The minimum direct gap and Young's modulus of crystals that contain sulfur

What follows is a table of 20 crystals that contain sulfur, each given with its minimum direct gap and Young's modulus. None of these figures was measured: they come from calculations with PBE+D3(BJ), carried out in the unnamed code.

```
crystal,minimum direct gap (eV),Young's modulus (GPa)
TiSiS4 (P-4m2),1.185,42
GaInS2 (P-6m2),1.029,45
Ga2SeS (P-6m2),1.074,50
BiSbS3 (P2_1/m),0.491,52
GaS (R-3m),1.486,53
Sn3Se2S4 (P-3m1),0.918,54
SnS2 (CdI2 type),1.700,57
HfPtS4 (P2/m),0.911,62
Sb2Te2S (R3m),0.451,63
ZrPtS4 (P2/m),0.820,63
ZrPtSe2S2 (Pm),0.646,63
Sb2As2Te3S3 (C2/m),0.181,63
PtSnSe2S2 (P2/m),0.610,68
ZrHf2TiS8 (P2/m),0.490,70
PtSnS4 (P2/m),1.100,74
Pt2SnS6 (P-3m1),1.097,81
Mo2Se3S (P-3m1),0.847,101
MoSeS (P3m1),0.826,104
WMo3S8 (Pmm2),1.419,111
WMo3S8 (P-6m2),1.575,111
```

Of all the entries, SnS2 shows the largest minimum direct gap and Sb2As2Te3S3 the smallest: 1.700 eV against 0.181 eV. No consistent connection between Young's modulus and minimum direct gap can be read from these values.